Calculated birefringence, band gap and static permittivity for 8 crystals that contain sodium follow. Method: PBE, program: VASP 6.6.1. Mean atomic mass is not a calculated result. It follows from the formula.

\begin{tabular}{lrrrr}
\hline
crystal & birefringence, extraordinary less ordinary index & mean atomic mass (u) & band gap (eV) & static relative permittivity \\
\hline
Na3LiBr3Cl (R3m) & 0.00 & 43.9 & 4.267 & 4 \\
NaYbTe2 (R-3m) & -0.43 & 112.8 & 1.262 & 16 \\
KNaTe (half-Heusler) & 0.00 & 63.2 & 2.019 & 8 \\
Na2BrCl (R-3m) & -0.01 & 40.3 & 4.175 & 7 \\
NaTiCu3Se4 (P-43m) & 0.00 & 64.2 & 1.357 & 8 \\
Na2MgC2O6 (R-3) & -0.17 & 17.3 & 4.434 & 8 \\
NaYbS2 (R-3m) & -0.30 & 65.0 & 2.382 & 14 \\
NaYbSe2 (R-3m) & -0.34 & 88.5 & 1.952 & 15 \\
\hline
\end{tabular}

As a rule, the mean atomic mass is higher in crystals whose static permittivity is higher. Na2MgC2O6 and Na3LiBr3Cl break the pattern. Static permittivity: 8 for Na2MgC2O6, 4 for Na3LiBr3Cl. Mean atomic mass: 17.3 u for Na2MgC2O6, 43.9 u for Na3LiBr3Cl, so the mean atomic mass of Na2MgC2O6 is lower. Mean static permittivity: 15 for the 3 crystals that contain ytterbium, 7 for the rest.